The following table gives calculated values for 6 films that contain potassium: the mean nearest-neighbour distance and band gap, obtained with PBE in CP2K 2026.2.

```
crystal                crystal structure                    film  mean nearest-neighbour distance (Å)  band gap (eV)
KCaCO3F(11-20)                         –   8 Å, O at the surface                                1.772            3.8
K3Ca3Se2C3O7F3(11-20)                  –  8 Å, Se at the surface                                1.824            2.7
K2WCl6(111)                        Fm-3m                   5.8 Å                                2.588            0.0
K2PtBr6(111)                       Fm-3m                  17.3 Å                                2.750            1.3
KYC4(010)                           C2/m                   5.8 Å                                1.744            2.3
KSn2AsBr2(11-20)                   P-6m2                   6.3 Å                                2.984            0.3
```

There is a general trend in the table. When the band gap is larger, the mean nearest-neighbour distance is in most cases smaller. Compare KCaCO3F(11-20) with KYC4(010): the band gap is larger for KCaCO3F(11-20) (3.8 eV) than for KYC4(010) (2.3 eV), while the mean nearest-neighbour distance of KCaCO3F(11-20) (1.772 Å) is larger than that of KYC4(010) (1.744 Å). This is an exception to the tendency.